### Results for crystals that contain oxygen: density, band gap and mean nearest-neighbour distance

We calculate density, band gap and mean nearest-neighbour distance for 15 crystals that contain oxygen with rev-vdW-DF2, using CP2K 2026.2, and list them below. The formula alone fixes the mean atomic mass, so no calculation enters that column.

| crystal | density (g/cm³) | mean atomic mass (u) | band gap (eV) | mean nearest-neighbour distance (Å) |
|---|---|---|---|---|
| ReWO6 (P4/mmm) | 7.18 | 58.3 | 0.000 | 1.88 |
| GeSnO4 (Pnc2) | 6.40 | 42.6 | 0.835 | 1.92 |
| Hf3PbO8 (Immm) | 9.37 | 72.6 | 1.092 | 2.08 |
| CeO2 (fluorite) | 7.01 | 57.4 | 1.623 | 2.37 |
| Na2HgO2 (I4/mmm) | 5.94 | 55.7 | 1.646 | 2.15 |
| MgO (P4/mmm) | 2.07 | 20.2 | 1.810 | 2.00 |
| Na2O (antifluorite) | 2.42 | 20.7 | 1.930 | 2.40 |
| KO (P6_3/mmc) | 2.56 | 27.5 | 2.174 | 2.15 |
| Mg2SnO4 (Imma) | 4.54 | 33.0 | 2.243 | 2.05 |
| VIn2PO8 (Amm2) | 4.64 | 36.6 | 2.528 | 1.72 |
| WSiO5 (Pm) | 5.30 | 41.7 | 2.748 | 1.74 |
| GeO2 (P4_12_12) | 3.96 | 34.9 | 3.213 | 1.77 |
| HfO2 (P4_2/mnm) | 9.45 | 70.2 | 3.959 | 2.07 |
| SrHfO3 (Imma) | 7.63 | 62.8 | 4.018 | 2.17 |
| HfO2 (Pbcn) | 9.64 | 70.2 | 4.796 | 2.03 |

Of all entries, HfO2 (Pbcn) has the highest density, 9.64 g/cm³, and MgO the lowest, 2.07 g/cm³. As a rule, where the mean atomic mass is higher, the density is higher too.

Not every pair follows the rule. The mean atomic mass of Hf3PbO8 is higher than that of HfO2 (Pbcn), 72.6 u against 70.2 u, yet its density, 9.37 g/cm³, is lower than that of HfO2 (Pbcn), 9.64 g/cm³. For density in g/cm³, take the ratio of mean atomic mass to volume per atom, in u and Å³, and multiply it by 1.6605. Of the crystals listed, 4 contain hafnium. Their mean density is 9.02 g/cm³, that of the others 4.73 g/cm³.